## Crystals of space group P6_3mc: elastic constant C11 and Young's modulus

The table below lists elastic constant C11 and Young's modulus for 15 crystals of space group P6_3mc, all calculated with PET-OMAD-S in UPET.

```
crystal    C11 (GPa)  Young's modulus (GPa)
KSnBi             36                   27.9
KGeSb             48                   39.1
CsSnP             51                   43.0
NaSnAs            59                   40.1
MgZnCdTe3         60                   39.1
NaSnP             71                   45.0
MgZnSe2           79                   49.0
LaCdGe           133                   92.8
NaSnN            163                   98.3
MgHgPtSi         195                  113.2
NbGaC2           266                  153.5
VGaC2            273                  151.9
TiAlWC           306                  281.2
VSiC2            374                  256.9
SiC              469                  413.6
```

A higher elastic constant C11 goes, on the whole, with a higher Young's modulus. MgZnCdTe3 runs against this tendency: its elastic constant C11 of 60 GPa is higher than that of CsSnP (51 GPa), yet its Young's modulus, 39.1 GPa, is lower than the 43.0 GPa of CsSnP. Replacing one element by the next in its group lowers the Young's modulus at each step: NaSnN 98.3 GPa, NaSnP 45.0 GPa, NaSnAs 40.1 GPa. In this set the Young's modulus is highest for SiC (413.6 GPa) and lowest for KSnBi (27.9 GPa).